## Comparing films with (11-20) faces by surface energy, band gap, mean nearest-neighbour distance and work function

The table below lists the surface energy, band gap, mean nearest-neighbour distance and work function of 9 films with (11-20) faces, all calculated with PBEsol in VASP 6.6.1.

| crystal | crystal structure | film | surface energy (J/m²) | band gap (eV) | mean nearest-neighbour distance (Å) | work function (eV) |
|---|---|---|---|---|---|---|
| TaAlSiC(11-20) | R3m | 6.1 Å | 2.13 | 0.0 | 2.12 | 4.1 |
| LaNi2Si(11-20) | R-3m | 6.0 Å | 1.63 | 0.0 | 2.42 | 3.7 |
| CdSnTe2(11-20) | R-3m | 6.5 Å | 0.45 | 0.0 | 2.91 | 4.6 |
| Ti2O(11-20) | CdI2 type | 4.4 Å | 2.31 | 0.0 | 1.97 | 3.3 |
| AgPt(11-20) | R-3m | 6.9 Å | 1.81 | 0.0 | 2.68 | 4.6 |
| AlIn2SbP2(11-20) | P-3m1 | 3.8 Å | 0.54 | 0.0 | 2.49 | 4.7 |
| NiAs(11-20) | NiAs type | 5.4 Å | 1.27 | 0.0 | 2.32 | 4.9 |
| Bi4Te3(11-20) | R-3m | 11.1 Å | 0.51 | 0.0 | 3.01 | 4.3 |
| Ti2S2O(11-20) | P-6m2 | 6.7 Å | 1.09 | 0.0 | 2.15 | 4.3 |

A quick scan shows that the surface energy ranges from 0.45 J/m² for CdSnTe2(11-20) up to 2.31 J/m² for Ti2O(11-20). One trend stands out: when the mean nearest-neighbour distance is larger, the surface energy is in most cases lower.

Exceptions do occur, such as AgPt(11-20) compared with Ti2S2O(11-20). With 2.68 Å against 2.15 Å, AgPt(11-20) has the larger mean nearest-neighbour distance, but its surface energy (1.81 J/m²) is higher than that of Ti2S2O(11-20) (1.09 J/m²). Even with almost the same mean nearest-neighbour distance, 2.12 Å for TaAlSiC(11-20) and 2.15 Å for Ti2S2O(11-20), these two crystals differ clearly in surface energy, at 2.13 J/m² and 1.09 J/m².